The ionisation energy, band gap and electron affinity of 12 films with (11-20) faces that contain arsenic were obtained from LDA calculations run in VASP 6.6.1, and the results are tabulated here. The geometries used here came from an earlier relaxation with r2SCAN.

| crystal | crystal structure | film | ionisation energy (eV) | band gap (eV) | electron affinity (eV) |
|---|---|---|---|---|---|
| SrCuAs(11-20) | P6_3/mmc | 4.2 Å | 3.76 | 0.8 | 2.93 |
| MgBe2As2(11-20) | P-3m1 | 11.3 Å | 4.78 | 0.8 | 4.02 |
| Al4SbAsP2(11-20) | R3m | 10.1 Å | 5.17 | 0.4 | 4.73 |
| CuGeAsSe(11-20) | R3m | 7.9 Å | 5.22 | 0.3 | 4.95 |
| AlGa4As5(11-20) | R3m | 8.1 Å | 5.24 | 1.0 | 4.28 |
| Al2In3As5(11-20) | R3m | 8.4 Å | 5.30 | 1.1 | 4.20 |
| Al2GaIn2As5(11-20) | R3m | 8.3 Å | 5.32 | 1.1 | 4.21 |
| Al3BiSbAs(11-20) | P3m1 | 4.3 Å | 5.34 | 1.5 | 3.85 |
| GaInAs2(11-20) | R3m | 4.2 Å | 5.40 | 1.5 | 3.90 |
| Al2GaAs3(11-20) | P3m1 | 8.0 Å | 5.43 | 1.1 | 4.37 |
| Al3InBAs5(11-20) | R3m | 3.9 Å | 5.52 | 1.5 | 4.05 |
| Al4GaAsP4(11-20) | R3m | 3.9 Å | 6.06 | 2.1 | 3.98 |

The highest ionisation energy in the table, 6.06 eV, was found for Al4GaAsP4(11-20). The lowest, 3.76 eV, was found for SrCuAs(11-20). The band gap tended to follow the ionisation energy. Crystals whose ionisation energy was higher generally showed a larger band gap. CuGeAsSe(11-20) and SrCuAs(11-20) went against this. With an ionisation energy of 5.22 eV, CuGeAsSe(11-20) exceeded SrCuAs(11-20), at 3.76 eV, yet the band gap of CuGeAsSe(11-20) was 0.3 eV and thus smaller than the 0.8 eV of SrCuAs(11-20). Of the crystals in the table, 8 contain aluminium. Their ionisation energy averaged 5.42 eV, whereas the others averaged 4.79 eV.